Density of states near the Fermi level and mean nearest-neighbour distance calculated for single layers

We report here the density of states near the Fermi level and mean nearest-neighbour distance of 8 single layers, as calculated at the PBE+D3(BJ) level in GPAW.

| crystal | DOS within 0.2 eV of the Fermi level (states/eV per atom) | mean nearest-neighbour distance (Å) |
|---|---|---|
| InPN2 | 0.211 | 1.8104 |
| CuTe | 0.317 | 2.5893 |
| Mo3SnSe8 | 0.324 | 2.5792 |
| ZrTe2 | 0.335 | 2.8921 |
| Ta2SiS2 | 0.343 | 2.5048 |
| HfNb3S8 | 0.415 | 2.4828 |
| ReMo3Te3S5 | 0.448 | 2.4682 |
| Zr2Mo2Te5Se3 | 0.679 | 2.6960 |

No clear relationship between the mean nearest-neighbour distance and the density of states near the Fermi level is apparent in this table. Separating the table into the 3 crystals that contain molybdenum and the others gives mean densities of states near the Fermi level of 0.484 states/eV per atom and 0.324 states/eV per atom respectively.